### Minimum optical phonon frequency and bulk modulus of crystals of space group P31m

The table lists the minimum optical phonon frequency and bulk modulus of 14 crystals of space group P31m. All values were calculated with PET-OMAD-S in UPET 0.3.1.

```
crystal      min. optical phonon at Γ (cm⁻¹)  bulk modulus (GPa)
Mg5ZnTe6                                  36                36.3
ZnHg5Te6                                  19                43.3
Cd6TeSe2S3                                34                52.9
GaIn5As6                                  40                54.2
AlGa2In3As6                               46                59.3
Al5InP6                                   79                78.9
PdSiGe                                    67               109.4
In6PN5                                    73               115.3
Ti5NbC3                                  215               142.8
Ga6PN5                                   122               155.5
Sc5AlN6                                  142               164.1
Al6PN5                                   199               166.8
NbV5C3                                   207               210.8
TaVCN                                    161               291.0
```

Where the bulk modulus is higher, the minimum optical phonon frequency is mostly higher too. TaVCN and Ti5NbC3 do not fit the tendency. The bulk modulus is 291.0 GPa for TaVCN and 142.8 GPa for Ti5NbC3. The minimum optical phonon frequency is 161 cm⁻¹ for TaVCN and 215 cm⁻¹ for Ti5NbC3, so the minimum optical phonon frequency of TaVCN is lower.